**Computed lattice parameter a, density and band gap for a set of crystals of space group P3m1 that contain bromine**

For 9 crystals of space group P3m1 that contain bromine, the lattice parameter a, density and band gap were computed with PBE+D3(BJ) using the unnamed plane-wave code, and the results are collected in the following table.

```
crystal,a (Å),density (g/cm³),band gap (eV)
AgSbBr4,4.791,4.9,1.1
Cd2AsBr,4.468,5.1,0.0
InAuBr4,4.068,6.3,0.0
InAgBr4,4.046,5.5,0.0
LiInBr4,4.015,4.8,0.2
InCuBr4,3.875,5.3,0.0
ZnCd3Br2Cl6,3.816,4.3,2.9
Mg2BrCl3,3.676,2.8,4.6
Zn3CdBr2Cl6,3.673,4.1,3.1
```

When the crystals are compared in pairs, the one with the larger band gap usually has the lower density. A counterexample is AgSbBr4, whose band gap (1.1 eV) is larger than that of LiInBr4 (0.2 eV) but whose density (4.9 g/cm³) is higher than the value for LiInBr4 (4.8 g/cm³). The 3 crystals that contain chlorine have a mean density of 3.7 g/cm³, against 5.3 g/cm³ for the rest.

A tendency of PBE+D3(BJ) to give band gaps smaller than measured ones is to be expected.